**Comparing Young's modulus, maximum zone-centre phonon frequency without LO shift and transverse speed of sound across crystals of space group P2_1/c**

The table gives calculated Young's modulus, maximum zone-centre phonon frequency without LO shift and transverse speed of sound for 12 crystals of space group P2_1/c. The calculations were done in SevenNet 0.13.0 at the SevenNet-l3i5 level.

\begin{tabular}{lrrr}
\hline
crystal & Young's modulus (GPa) & max. phonon at Γ, no LO shift (cm⁻¹) & transverse speed of sound (km/s) \\
\hline
CoAgBi4 & 18.5 & 203 & 0.77 \\
PdPtTe4 & 40.7 & 156 & 1.27 \\
CoAuSe4 & 48.7 & 237 & 1.48 \\
Ba2Sb2O5 & 53.0 & 655 & 1.93 \\
ZnSnN2 & 128.3 & 628 & 2.84 \\
NaBO2 & 47.0 & 1408 & 3.01 \\
TaNbO4 & 197.0 & 644 & 3.07 \\
LuYAl2O6 & 160.2 & 819 & 3.31 \\
LuScAl2O6 & 172.1 & 799 & 3.48 \\
NbGaO4 & 223.6 & 711 & 3.72 \\
YNbO4 & 197.5 & 776 & 3.90 \\
YScAl2O6 & 161.6 & 810 & 3.94 \\
\hline
\end{tabular}

The transverse speed of sound ranges from 0.77 km/s for CoAgBi4 up to 3.94 km/s for YScAl2O6. Most of the time, the crystals whose Young's modulus is higher are also the ones whose transverse speed of sound is higher. This does not hold for Ba2Sb2O5 and NaBO2, though: the Young's modulus of Ba2Sb2O5 is higher (53.0 GPa compared with 47.0 GPa), yet its transverse speed of sound is lower than that of NaBO2 (1.93 km/s compared with 3.01 km/s).